Calculations with PBE in Quantum ESPRESSO 7.5 gave net spin moment per atom, lattice parameter a and degree of spin polarisation near the Fermi level for 15 crystals with the Heusler structure, as tabulated below.

| crystal | net moment per atom (μB) | a (Å) | degree of spin polarisation (%) |
|---|---|---|---|
| Zr2TiAl | 0.482 | 6.837 | 2 |
| MnPd2Sb | 1.085 | 6.474 | 16 |
| MnAlAu2 | 0.977 | 6.387 | 28 |
| Mn2FeSi | 0.538 | 5.606 | 30 |
| MnAlGa2 | 0.944 | 6.411 | 40 |
| GaNi2Ru | 0.317 | 5.859 | 45 |
| Cr2TlCo | 1.981 | 6.340 | 54 |
| Co2PdGe | 0.679 | 5.896 | 58 |
| Co2PtGe | 0.684 | 5.928 | 59 |
| AlCoAg2 | 0.368 | 6.235 | 71 |
| Mn2AlW | 0.245 | 5.893 | 77 |
| Mn2FeIr | 1.766 | 5.871 | 79 |
| FeCoNi2 | 1.473 | 5.656 | 83 |
| AlFe2W | 0.222 | 5.851 | 89 |
| MnCo2Ge | 1.251 | 5.736 | 93 |

Crystals with a higher degree of spin polarisation near the Fermi level mostly have a smaller lattice parameter a. AlCoAg2 and Mn2FeSi run against this tendency. AlCoAg2 has the higher degree of spin polarisation near the Fermi level, 71 % against 30 %, yet its lattice parameter a is larger: 6.235 Å against 5.606 Å. Of the crystals, 4 contain iron. Their lattice parameter a averages 5.746 Å, against 6.181 Å for the remainder.